### Crystals of space group I-4m2 that contain germanium and their density and mean nearest-neighbour distance

We use tblite with GFN1-xTB to calculate the density and mean nearest-neighbour distance of 10 crystals of space group I-4m2 that contain germanium. The table shows the results. We do not calculate the mean atomic mass. We take it from the formula of each crystal.

\begin{tabular}{lrrr}
\hline
crystal & density (g/cm³) & mean nearest-neighbour distance (Å) & mean atomic mass (u) \\
\hline
Si6GeC7 & 3.38 & 1.942 & 23.2 \\
Si5Ge4C & 3.65 & 2.332 & 44.3 \\
Ge4SnC5 & 6.20 & 1.994 & 46.9 \\
Si4GeSn & 3.53 & 2.447 & 50.6 \\
SiGe2 & 4.08 & 2.476 & 57.8 \\
Ge5C & 5.13 & 2.326 & 62.5 \\
SiGe4 & 4.44 & 2.490 & 63.7 \\
TaSi4Ge5 & 4.79 & 2.440 & 65.6 \\
Si3Ge5Sn2 & 4.58 & 2.488 & 68.5 \\
Si2GeSn3 & 4.84 & 2.581 & 80.8 \\
\hline
\end{tabular}

The mean nearest-neighbour distance ranges from 1.942 Å for Si6GeC7 up to 2.581 Å for Si2GeSn3. Crystals with a higher mean atomic mass tend to have a larger mean nearest-neighbour distance as well. Compared with Si4GeSn, Ge5C goes against the trend. It has a higher mean atomic mass, 62.5 u instead of 50.6 u, and still its mean nearest-neighbour distance of 2.326 Å is smaller than the 2.447 Å of Si4GeSn. The same happens with TaSi4Ge5 and SiGe2. TaSi4Ge5 has the higher mean atomic mass, at 65.6 u compared with 57.8 u for SiGe2, but its mean nearest-neighbour distance is smaller, at 2.440 Å against 2.476 Å.